In the following table I have gathered the distance to the site's neighbours, change in volume per atom and maximum gap near the Fermi level of 8 point defects in crystals that contain silicon, which were obtained from r2SCAN calculations carried out in VASP 6.6.1.

| crystal | crystal structure | defect | mean distance to neighbours (Å) | change in volume (%) | max. gap near the Fermi level (eV) |
|---|---|---|---|---|---|
| SiC | P3m1 | 5% N | 1.92 | -0.5 | 1.68 |
| Si3Ge5 | P3m1 | 3.33% Sb | 2.61 | 1.1 | 0.33 |
| Si3Ge | P-4m2 | Ga-doped, cell of 32 atoms | 2.39 | 0.4 | 0.48 |
| Zn2SiSnN4 | Pc | 12.5% Al | 1.91 | 0.2 | 1.94 |
| Mg2Si | antifluorite | Sb-doped, cell of 48 atoms | 2.90 | 1.1 | 0.39 |
| MgSiAs2 | I-42d | Sn-doped, cell of 32 atoms | 2.59 | 2.1 | 1.57 |
| SiGe | P3m1 | As-doped, cell of 24 atoms | 2.47 | -0.1 | 0.48 |
| SiGe4 | I-4m2 | 6.25% Al | 2.45 | 0.7 | 0.45 |

In most cases, the crystals with a larger distance to the site's neighbours are also the ones whose change in volume per atom is larger, so the two properties tend to rise together. One exception can be seen when comparing As-doped SiGe with Ga-doped Si3Ge. Although As-doped SiGe has the larger distance to the site's neighbours (2.47 Å against 2.39 Å), its change in volume per atom of -0.1 % is smaller than that of Ga-doped Si3Ge, which is 0.4 %. Of all the crystals in the table, Sn-doped MgSiAs2 has the largest change in volume per atom at 2.1 %, while SiC with 5% N has the smallest change in volume per atom at -0.5 %.